**The density of states near the Fermi level, formation energy and volume per atom of crystals of space group P4/mmm that contain oxygen**

For 13 crystals of space group P4/mmm that contain oxygen we have calculated the density of states near the Fermi level, formation energy and volume per atom with PBEsol, using SIESTA, and the results are collected in the following table. Unlike the other columns, the mean atomic mass is not calculated but follows from the formula alone.

```
crystal    mean atomic mass (u)  DOS within 0.2 eV of the Fermi level (states/eV per atom)  formation energy (eV/atom)  volume per atom (Å³)
Ba2NbPbO6                  67.1                                                       0.07                       −2.53                  15.6
Ca2VInO6                   34.2                                                       0.07                       −2.41                  12.4
Sr2VInO6                   43.7                                                       0.08                       −2.53                  12.8
Sr2TaBiO6                  66.1                                                       0.09                       −2.51                  15.2
ZnAl2SiO6                  24.3                                                       0.15                       −1.52                   9.7
CaCuO2                     33.9                                                       0.18                       −1.92                  11.6
Sr2ZrTaO6                  54.3                                                       0.18                       −3.29                  13.5
BaSrTa2O6                  68.3                                                       0.23                       −3.14                  13.2
TiNbSn2O6                  47.4                                                       0.26                       −2.26                  12.6
NbFeSn2O6                  48.2                                                       0.31                       −1.75                  12.3
HfNbPb2O6                  78.2                                                       0.33                       −2.48                  13.6
Ti2Pb2O5                   65.6                                                       0.34                       −2.22                  13.7
BaRuSO2                    60.5                                                       0.75                       −1.42                  15.7
```

The mean atomic mass tends to follow the volume per atom. Crystals whose volume per atom is larger mostly show a higher mean atomic mass, though not in every case. The tendency does not hold for BaRuSO2 and BaSrTa2O6. Here the crystal with the larger volume per atom, BaRuSO2 (15.7 Å³ against 13.2 Å³), has the lower mean atomic mass: 60.5 u against 68.3 u. The 3 crystals that contain barium have a mean volume per atom of 14.8 Å³, the others one of 12.7 Å³. The largest volume per atom in the table belongs to BaRuSO2 (15.7 Å³), the smallest to ZnAl2SiO6 (9.7 Å³).